## Computed surface energy and maximum atomic spin moment of films that contain manganese

The surface energy and maximum atomic spin moment given here for 8 films that contain manganese came from PBEsol calculations run in VASP 6.6.1.

| crystal | crystal structure | film | surface energy (J/m²) | max. spin moment of an atom (μB) |
|---|---|---|---|---|
| MnSe(001) | rock salt | 5.2 Å | 0.32 | 4.2 |
| MnZnSe2(11-20) | P3m1 | 6.1 Å | 0.42 | 4.3 |
| MnGaFeBi(100) | Pmn2_1 | 4.1 Å | 0.99 | 3.4 |
| LaMn2Ge2(101) | I4/mmm | 7.5 Å | 1.58 | 2.9 |
| MnAu2(001) | I4/mmm | 8.7 Å | 1.62 | 4.0 |
| MnZn(110) | CsCl type | 12.5 Å | 1.87 | 3.3 |
| Mn2Cu3(100) | C2/m | 3.7 Å | 1.94 | 3.8 |
| MnFe5(100) | C2/m | 3.4 Å | 3.10 | 2.7 |

The surface energy was highest for MnFe5(100) and lowest for MnSe(001), with values of 3.10 J/m² and 0.32 J/m². In most pairs of crystals, the one with the higher surface energy had the smaller maximum atomic spin moment. Mn2Cu3(100) and LaMn2Ge2(101) did not fit this. The surface energy of Mn2Cu3(100) was higher (1.94 J/m² against 1.58 J/m²), but its maximum atomic spin moment, 3.8 μB, was larger than the 2.9 μB of LaMn2Ge2(101).